**Table of density of states near the Fermi level and work function for films with (100) faces**

This table gives density of states near the Fermi level and work function for 12 films with (100) faces. None of these values are measured. They come from HISS calculations carried out in the unnamed code. We took the structures as relaxed with r2SCAN and did not relax them again.

| crystal | crystal structure | film | DOS within 0.2 eV of the Fermi level (states/eV per atom) | work function (eV) |
|---|---|---|---|---|
| TaMoO4(100) | Cmmm | 13.9 Å | 0.325 | 4.2 |
| Sr2Cu3O5(100) | Cmmm | 3.9 Å | 0.329 | 4.5 |
| LaTiO3(100) | Pnma | 8.4 Å | 0.344 | 3.0 |
| V8Au(100) | I4/mmm | 4.4 Å | 0.392 | 3.6 |
| Hf2Si(100) | I4/mcm | 6.5 Å | 0.446 | 2.7 |
| CaNiGe(100) | P4/nmm | 8.3 Å | 0.451 | 3.3 |
| TiMo8(100) | I4/mmm | 9.4 Å | 0.491 | 4.0 |
| Zr2TaGe2(100) | P4/mbm | 10.4 Å | 0.527 | 3.8 |
| WMo8(100) | I4/mmm | 9.4 Å | 0.640 | 3.5 |
| V8N(100) | P4_2/mnm | 17.2 Å | 0.653 | 4.8 |
| Ta8Pd(100) | I4/mmm | 19.3 Å | 0.660 | 3.8 |
| Nb5W2(100) | I4/mmm | 6.4 Å | 0.864 | 3.7 |

The density of states near the Fermi level ranges from 0.325 states/eV per atom for TaMoO4(100) to 0.864 states/eV per atom for Nb5W2(100). For this set of crystals, the density of states near the Fermi level does not follow the work function in any obvious way.